Calculated density of states near the Fermi level, work function and mean nearest-neighbour distance for films that contain platinum

Calculated values of the density of states near the Fermi level, work function and mean nearest-neighbour distance for 12 films that contain platinum are collected in the table. The calculations used PBE in the unnamed plane-wave code.

| crystal | crystal structure | film | DOS within 0.2 eV of the Fermi level (states/eV per atom) | work function (eV) | mean nearest-neighbour distance (Å) |
|---|---|---|---|---|---|
| Ti3Ni2PtGe6(110) | – | 10 Å, Pt at the surface | 0.64 | 4.518 | 2.48 |
| FeHgPt2(110) | P4/mmm | 6.1 Å | 0.70 | 4.852 | 2.67 |
| Al3NiPt(11-20) | – | 8 Å, Al at the surface | 0.35 | 4.678 | 2.47 |
| GaIn5Pt3(100) | I-4m2 | 9.1 Å | 0.46 | 4.287 | 2.70 |
| Al6Ni2Cu4Pt3(001) | – | 13 Å, Ni at the surface | 0.32 | 4.194 | 2.48 |
| AuPtSn8(010) | – | 12 Å, Sn at the surface | 0.46 | 4.021 | 2.82 |
| Pt2W10Si15Ge3(010) | – | 12 Å, Pt at the surface | 0.47 | 4.744 | 2.57 |
| PtRh(101) | P4/mmm | 6.8 Å | 2.23 | 5.383 | 2.72 |
| NiPtRu2(010) | C2/m | 4.0 Å | 2.15 | 4.770 | 2.50 |
| PtSb2(10-10) | P-3m1 | 13.8 Å | 0.49 | 4.503 | 2.67 |
| NiPtSi(11-20) | P3m1 | 7.8 Å | 0.57 | 4.946 | 2.31 |
| CuPt(11-20) | R-3m | 8.2 Å | 0.86 | 4.917 | 2.61 |

PtRh(101) has the highest density of states near the Fermi level in the table, 2.23 states/eV per atom, and Al6Ni2Cu4Pt3(001) the lowest, 0.32 states/eV per atom. A higher density of states near the Fermi level mostly goes with a larger work function in this table. The tendency does not hold for NiPtRu2(010) and NiPtSi(11-20): NiPtRu2(010) has the higher density of states near the Fermi level, 2.15 states/eV per atom against 0.57 states/eV per atom, but a smaller work function, 4.770 eV against 4.946 eV.